# Table of density, volume per atom and band gap for crystals that contain tin

The table below lists the density, volume per atom and band gap of 16 crystals that contain tin, all calculated with r2SCAN+D3(BJ)-ATM in the unnamed plane-wave code.

| crystal | density (g/cm³) | volume per atom (Å³) | band gap (eV) |
|---|---|---|---|
| SnSe2 (CdI2 type) | 5.77 | 26.545 | 0.956 |
| Mg2Sn (antifluorite) | 3.65 | 25.377 | 0.222 |
| SiGe4Sn (P3m1) | 5.04 | 23.994 | 0.000 |
| ZrNb2SnS8 (P3m1) | 4.24 | 21.298 | 0.000 |
| ZnCuAgSnS4 (I-4) | 4.77 | 21.045 | 0.365 |
| Cu2ZnSnS4 (I-42m) | 4.66 | 19.574 | 0.371 |
| W3SnS8 (Imm2) | 6.59 | 19.468 | 0.000 |
| W2MoSnS8 (Pmm2) | 5.98 | 19.397 | 0.000 |
| MgSnO2 (Imma) | 4.43 | 16.412 | 2.056 |
| Si2GeSnC2 (P3m1) | 4.89 | 15.358 | 0.000 |
| KLaSn2O6 (P4/mmm) | 6.39 | 13.297 | 2.363 |
| Ba3Ti2SnO9 (P4/mmm) | 6.50 | 13.116 | 2.215 |
| TiSn3O8 (C222) | 5.64 | 13.042 | 3.418 |
| Sr2TiSnO6 (Pmm2) | 5.75 | 12.633 | 2.668 |
| Sn2As2O7 (Fd-3m) | 6.21 | 12.144 | 2.687 |
| Ti3SnO8 (C222) | 4.52 | 11.960 | 2.809 |

If we split the table, the 7 crystals that contain oxygen come to a mean band gap of 2.602 eV, compared with 0.213 eV for the others. The volume per atom and the band gap mostly move in opposite directions here. Not every pair fits. SnSe2 has a volume per atom of 26.545 Å³ and W3SnS8 one of 19.468 Å³, so the volume per atom of SnSe2 is larger, but the band gap of SnSe2 is larger: 0.956 eV, compared with 0.000 eV for W3SnS8.